Crystals of space group P4/mmm: maximum zone-centre phonon frequency without LO shift, mean nearest-neighbour distance, minimum optical phonon frequency and density

Here we give calculated maximum zone-centre phonon frequency without LO shift, mean nearest-neighbour distance, minimum optical phonon frequency and density for 13 crystals of space group P4/mmm. All values come from MACE-MPA-0 runs in MACE 0.3.16.

```
crystal	max. phonon at Γ, no LO shift (cm⁻¹)	mean nearest-neighbour distance (Å)	min. optical phonon at Γ (cm⁻¹)	density (g/cm³)
Li2Hf2O5	782	2.1510	-210.81	6.082
Sr2HfTiO6	777	2.1524	-209.35	6.224
Ca2FeSnO6	774	2.0827	-114.81	4.649
Ca2ScBiO6	695	2.1899	-146.72	4.988
KRu2BiO6	677	2.1355	-113.35	7.180
Ba3ZrPb2O9	638	2.3243	48.31	7.296
GdBi2ClO4	511	2.4254	54.63	7.951
FeRe2SnC	486	2.1529	17.74	14.317
NiPdSi4	304	2.3918	46.42	5.128
Co2RhW	254	2.6125	115.11	13.237
TaWGe4	251	2.7414	89.78	11.347
Nb5Mo3	238	2.7840	47.86	9.101
ZrNbRu2	232	2.7812	92.36	9.491
```

In this set, the minimum optical phonon frequency is highest for Co2RhW (115.11 cm⁻¹) and lowest for Li2Hf2O5 (-210.81 cm⁻¹). As the maximum zone-centre phonon frequency without LO shift rises, the minimum optical phonon frequency mostly drops, though not in every case.

Despite a maximum zone-centre phonon frequency without LO shift of 638 cm⁻¹, higher than the 486 cm⁻¹ of FeRe2SnC, Ba3ZrPb2O9 has a minimum optical phonon frequency of 48.31 cm⁻¹, which is higher than the 17.74 cm⁻¹ of FeRe2SnC. GdBi2ClO4 is another exception: its maximum zone-centre phonon frequency without LO shift of 511 cm⁻¹ is higher than the 304 cm⁻¹ of NiPdSi4, yet its minimum optical phonon frequency of 54.63 cm⁻¹ is higher than the 46.42 cm⁻¹ of NiPdSi4. The 7 crystals that contain oxygen have a mean minimum optical phonon frequency of -98.87 cm⁻¹, the others 68.21 cm⁻¹.

Any negative frequency in this table is an imaginary one, and it shows that the crystal is not stable in this form. As with all such calculations, it remains open whether all of these crystals can be made. Several exist only on paper.